**On the bulk modulus, Poisson's ratio, volume per atom and lattice parameter c of crystals of space group P4/nmm that contain nitrogen**

What follows is a table of 7 crystals of space group P4/nmm that contain nitrogen together with their bulk modulus, Poisson's ratio, volume per atom and lattice parameter c. The values are not measured but calculated, using PET-MAD-S 1.6 as implemented in UPET.

| crystal | bulk modulus (GPa) | Poisson's ratio | volume per atom (Å³) | c (Å) |
|---|---|---|---|---|
| ThBrN | 52.9 | 0.204 | 21.8 | 7.893 |
| TaNbN | 244.1 | 0.292 | 13.0 | 8.028 |
| RuWN | 336.8 | 0.341 | 11.5 | 8.826 |
| TiInN2 | 207.9 | 0.244 | 11.2 | 9.277 |
| VWN | 273.0 | 0.315 | 11.0 | 7.404 |
| HfTiN2 | 228.0 | 0.247 | 10.7 | 8.859 |
| TiNbN2 | 278.6 | 0.307 | 10.2 | 8.718 |

The bulk modulus and the Poisson's ratio tend to go together: where the bulk modulus is higher, the Poisson's ratio is mostly higher as well. A departure from this tendency is seen for TiNbN2 and VWN. Of the two, TiNbN2 has the higher bulk modulus, 278.6 GPa compared with 273.0 GPa, whereas its Poisson's ratio, 0.307, is lower than the 0.315 of VWN. Of the crystals listed, RuWN has the highest Poisson's ratio, 0.341, and ThBrN the lowest, at 0.204.